The layer spacing and mean nearest-neighbour distance of sheets that contain tellurium

The table lists the layer spacing and mean nearest-neighbour distance of 11 sheets that contain tellurium, all calculated with PBE+D3(BJ) in VASP 6.6.1.

\begin{tabular}{lrrr}
\hline
crystal & form & layer spacing (Å) & mean nearest-neighbour distance (Å) \\
\hline
Bi2TeSeS & 2 layers & 9.5683 & 2.895 \\
SiTe2 & 2 layers & 6.5905 & 2.709 \\
InBiTeSe2 & 2 layers & 9.5154 & 2.850 \\
TiTaTe2S2 & 2 layers & 6.4574 & 2.548 \\
YTe3 & 2 layers & 12.6102 & 3.100 \\
Pt2TeSe & parallel, Se over Te & 6.8297 & 2.531 \\
NbTeS & 3 layers & 6.4032 & 2.577 \\
MnFeTeSe & 2 layers & 6.0053 & 2.433 \\
PtTe & 3 layers & 6.5460 & 2.607 \\
InSbTe2Se & turned 180°, Te over In & 9.6843 & 2.931 \\
Pt3Te3Se2S & 2 layers & 14.6894 & 2.587 \\
\hline
\end{tabular}

The layer spacing and the mean nearest-neighbour distance tend to rise together: a larger layer spacing usually comes with a larger mean nearest-neighbour distance. The tendency does not hold for Pt3Te3Se2S and Bi2TeSeS. The layer spacing of Pt3Te3Se2S is larger (14.6894 Å against 9.5683 Å), but its mean nearest-neighbour distance is smaller (2.587 Å against 2.895 Å).